# Crystals that contain cobalt: calculated density, volume per atom and density of states at the Fermi level

The table below lists 8 crystals that contain cobalt together with their density, volume per atom and density of states at the Fermi level, all of which were calculated with PBEsol in the unnamed code.

<table>
<tr><th>crystal</th><th>structure</th><th>density (g/cm³)</th><th>volume per atom (Å³)</th><th>DOS at the Fermi level (states/eV per atom)</th></tr>
<tr><td>CoSb6Se2</td><td>P-62m</td><td>7.4</td><td>23.584</td><td>0.694</td></tr>
<tr><td>Gd2MnCoPb2</td><td>P-4m2</td><td>10.3</td><td>22.634</td><td>0.791</td></tr>
<tr><td>Y2MnCoPb2</td><td>P-4m2</td><td>8.8</td><td>22.183</td><td>0.748</td></tr>
<tr><td>CoNi3Sn4</td><td>R3</td><td>9.4</td><td>15.595</td><td>0.565</td></tr>
<tr><td>ZrCo2Pt2</td><td>I4/mmm</td><td>13.0</td><td>15.344</td><td>0.817</td></tr>
<tr><td>CoNi3Si4</td><td>Pm</td><td>6.2</td><td>11.709</td><td>0.250</td></tr>
<tr><td>Y2TiCoO6</td><td>Fm-3m</td><td>5.9</td><td>10.677</td><td>0.248</td></tr>
<tr><td>MnFeCo6</td><td>P4/mmm</td><td>9.4</td><td>10.256</td><td>1.710</td></tr>
</table>

On the whole, the density and the density of states at the Fermi level rise together: where the density is higher, the density of states at the Fermi level is mostly higher too, with some exceptions. Compare Gd2MnCoPb2 with MnFeCo6: Gd2MnCoPb2 has the higher density, 10.3 g/cm³ against 9.4 g/cm³, while its density of states at the Fermi level of 0.791 states/eV per atom is lower than the 1.710 states/eV per atom of MnFeCo6.